We calculate the outward shift of the neighbours, density of states near the Fermi level and maximum shift of a host atom of 13 point defects in crystals that contain copper with LDA, using VASP 6.6.1, and collect the results in the table below.

```json
[
  {"crystal": "Al2CoCu", "crystal structure": "P4/mmm", "defect": "Cu-on-Al antisite, cell of 32 atoms", "mean outward shift of neighbours (Å)": -0.01, "DOS within 0.4 eV of the Fermi level (states/eV per atom)": 0.45, "max. shift of a host atom (Å)": 0.06},
  {"crystal": "ZnCuO2", "crystal structure": "P3m1", "defect": "Cu-on-Zn antisite, cell of 36 atoms", "mean outward shift of neighbours (Å)": -0.02, "DOS within 0.4 eV of the Fermi level (states/eV per atom)": 0.70, "max. shift of a host atom (Å)": 0.06},
  {"crystal": "TiCu", "crystal structure": "P4/nmm", "defect": "Ti-on-Cu antisite, −1.5% biaxial strain in the (001) plane, cell of 32 atoms", "mean outward shift of neighbours (Å)": 0.02, "DOS within 0.4 eV of the Fermi level (states/eV per atom)": 0.74, "max. shift of a host atom (Å)": 0.08},
  {"crystal": "YCu4Pt", "crystal structure": "F-43m", "defect": "Cu-on-Y antisite, cell of 24 atoms", "mean outward shift of neighbours (Å)": -0.07, "DOS within 0.4 eV of the Fermi level (states/eV per atom)": 0.42, "max. shift of a host atom (Å)": 0.08},
  {"crystal": "CuSn", "crystal structure": "NiAs type", "defect": "Cu vacancy, cell of 31 atoms", "mean outward shift of neighbours (Å)": -0.07, "DOS within 0.4 eV of the Fermi level (states/eV per atom)": 0.32, "max. shift of a host atom (Å)": 0.09},
  {"crystal": "BaCu3O4", "crystal structure": "Cmmm", "defect": "Cu vacancy (site 1 of 2), cell of 31 atoms", "mean outward shift of neighbours (Å)": 0.13, "DOS within 0.4 eV of the Fermi level (states/eV per atom)": 0.34, "max. shift of a host atom (Å)": 0.13},
  {"crystal": "CaCuO2", "crystal structure": "P4/mmm", "defect": "Cu-on-Ca antisite, cell of 32 atoms", "mean outward shift of neighbours (Å)": -0.01, "DOS within 0.4 eV of the Fermi level (states/eV per atom)": 0.25, "max. shift of a host atom (Å)": 0.15},
  {"crystal": "MgCuO2", "crystal structure": "I4_1/amd", "defect": "Cu vacancy, cell of 31 atoms", "mean outward shift of neighbours (Å)": 0.16, "DOS within 0.4 eV of the Fermi level (states/eV per atom)": 0.36, "max. shift of a host atom (Å)": 0.18},
  {"crystal": "Be3Cu", "crystal structure": "C2/m", "defect": "Be vacancy (site 1 of 3), cell of 23 atoms", "mean outward shift of neighbours (Å)": -0.03, "DOS within 0.4 eV of the Fermi level (states/eV per atom)": 0.18, "max. shift of a host atom (Å)": 0.20},
  {"crystal": "Cu2IN", "crystal structure": "I-4m2", "defect": "Cu vacancy, cell of 35 atoms", "mean outward shift of neighbours (Å)": 0.04, "DOS within 0.4 eV of the Fermi level (states/eV per atom)": 0.62, "max. shift of a host atom (Å)": 0.21},
  {"crystal": "TaCo3CuW", "crystal structure": "R3m", "defect": "Ta vacancy, cell of 23 atoms", "mean outward shift of neighbours (Å)": -0.02, "DOS within 0.4 eV of the Fermi level (states/eV per atom)": 1.26, "max. shift of a host atom (Å)": 0.31},
  {"crystal": "Mg2Cu3Ag", "crystal structure": "R-3m", "defect": "Mg vacancy, cell of 23 atoms", "mean outward shift of neighbours (Å)": -0.02, "DOS within 0.4 eV of the Fermi level (states/eV per atom)": 0.35, "max. shift of a host atom (Å)": 0.32},
  {"crystal": "Hf3Cu4Ge2", "crystal structure": "P-62m", "defect": "Hf vacancy, cell of 26 atoms", "mean outward shift of neighbours (Å)": -0.03, "DOS within 0.4 eV of the Fermi level (states/eV per atom)": 0.41, "max. shift of a host atom (Å)": 0.35}
]
```

The Ta vacancy in TaCo3CuW has the highest density of states near the Fermi level in the table (1.26 states/eV per atom), and the Be vacancy in Be3Cu has the lowest density of states near the Fermi level (0.18 states/eV per atom). The maximum shift of a host atom does not follow the density of states near the Fermi level in any clear way across these crystals.